**Table of density and volume per atom for crystals that contain hafnium**

This table collects calculated density and volume per atom for 9 crystals that contain hafnium, obtained with LDA in VASP. Mean atomic masses are taken from the formulas, while all other values are calculated.

| crystal | structure | mean atomic mass (u) | density (g/cm³) | volume per atom (Å³) |
|---|---|---|---|---|
| HfSi4GeN8 | Pm | 34.0 | 4.88 | 11.567 |
| Zr2HfWF12 | R-3m | 48.3 | 4.89 | 16.414 |
| Zr2HfTiO8 | I-4 | 44.7 | 7.02 | 10.574 |
| HfTiO4 | P2_1/c | 48.4 | 7.26 | 11.075 |
| BaHfH6 | C2/m | 40.2 | 7.35 | 9.095 |
| Hf5SiN8 | I-4 | 73.8 | 9.93 | 12.329 |
| Hf2AlN | P6_3/mmc | 99.5 | 10.95 | 15.085 |
| HfIrSi | P-62m | 132.9 | 14.50 | 15.227 |
| Hf4Ta3 | Imm2 | 179.5 | 15.53 | 19.195 |

The volume per atom ranges from 9.095 Å³ for BaHfH6 to 19.195 Å³ for Hf4Ta3. The mean atomic mass generally follows the volume per atom: a larger volume per atom mostly comes with a higher mean atomic mass. Against this tendency, HfSi4GeN8 combines a larger volume per atom than Zr2HfTiO8 (11.567 Å³ against 10.574 Å³) with a mean atomic mass that is lower (34.0 u against 44.7 u).